### Films that contain germanium: surface energy and density of states near the Fermi level

For a first look at films that contain germanium, the table shows the surface energy and density of states near the Fermi level of 13 of them, as calculated with PBE in Quantum ESPRESSO 7.5.

```
crystal         crystal structure    film  surface energy (J/m²)  DOS within 0.2 eV of the Fermi level (states/eV per atom)
ZnAuGe2(100)               Pmn2_1   6.0 Å                  0.280                                                        0.3
Ge5Pb(001)                   C2/m   9.8 Å                  0.776                                                        0.3
CoAuGe2(100)               Pmn2_1   3.6 Å                  0.810                                                        0.6
Pd2SiGe(001)               P2_1/m  18.9 Å                  1.104                                                        0.4
TiGe2(010)                   Fddd   6.5 Å                  1.197                                                        0.5
PdPtSiGe(100)              Pmn2_1   7.2 Å                  1.214                                                        0.4
Pt2Ge(10-10)                P-62m  17.7 Å                  1.259                                                        0.3
ZrGe(001)                    Pnma  10.8 Å                  1.320                                                        0.5
CoPtGe2(100)               Pmn2_1   5.4 Å                  1.401                                                        0.7
Co2SiGe(100)                 C2/m   5.8 Å                  1.729                                                        0.8
NbIrGe(010)                  Pnma   3.9 Å                  1.815                                                        0.9
NbWSi2Ge2(010)               Amm2   9.4 Å                  1.858                                                        0.6
CoNiSiGe(010)              Pmn2_1  10.6 Å                  2.042                                                        0.8
```

As a general tendency, the surface energy is higher where the density of states near the Fermi level is higher. CoAuGe2(100) and Pt2Ge(10-10) go against this. With 0.6 states/eV per atom, CoAuGe2(100) has the higher density of states near the Fermi level (for Pt2Ge(10-10) it is 0.3 states/eV per atom), but the surface energy of CoAuGe2(100), 0.810 J/m², is lower than that of Pt2Ge(10-10), 1.259 J/m². The highest surface energy belongs to CoNiSiGe(010) (2.042 J/m²), and the lowest to ZnAuGe2(100) (0.280 J/m²). Averaged over the 5 crystals that contain silicon, the surface energy is 1.589 J/m². Over all the others, it is 1.107 J/m².